Table below has 14 crystals that contain silicon. Columns: transverse speed of sound, longitudinal speed of sound and formation energy. All values calculated with r2SCAN in the unnamed plane-wave code.

```
crystal       structure  transverse speed of sound (km/s)  longitudinal speed of sound (km/s)  formation energy (eV/atom)
VMoSi2Ge2          Aem2                             4.603                                 7.3                      -0.230
SiGe6Sn5           P31m                             2.692                                 4.5                       0.053
ZrSiO4            F-43m                             3.102                                 8.0                      -3.198
TaNiSi     half-Heusler                             2.865                                 5.6                      -0.361
Si7Ge4Sn             Cm                             3.920                                 6.5                       0.051
NbSi2            I4/mmm                             5.002                                 8.1                      -0.420
CoSi              P2_13                             4.391                                 7.8                      -0.494
WMoSiGe3           Amm2                             4.077                                 6.4                      -0.069
NiPt3Si4             Pm                             2.757                                 5.2                      -0.637
NbNiSi     half-Heusler                             3.441                                 6.7                      -0.419
Fe2Si3Ge           I4mm                             4.758                                 7.9                      -0.094
LiCoIrSi           R-3m                             3.463                                 6.0                      -0.513
Ni3PtSi4             Pm                             3.387                                 6.2                      -0.526
Si2Ge3Sn         Cmc2_1                             3.388                                 5.6                       0.044
```

NbSi2 has the highest longitudinal speed of sound in the table, 8.1 km/s. SiGe6Sn5 has the lowest, 4.5 km/s. Sorting by longitudinal speed of sound roughly sorts by transverse speed of sound too. A higher longitudinal speed of sound mostly goes with a higher transverse speed of sound. Compare ZrSiO4 and WMoSiGe3. ZrSiO4 has the higher longitudinal speed of sound, 8.0 km/s against 6.4 km/s. But its transverse speed of sound is lower, 3.102 km/s against 4.077 km/s. ZrSiO4 and Fe2Si3Ge have nearly the same longitudinal speed of sound (8.0 km/s and 7.9 km/s). Their transverse speeds of sound differ clearly: 3.102 km/s and 4.758 km/s. The 3 crystals that contain tin average 5.5 km/s in longitudinal speed of sound. The others average 6.8 km/s.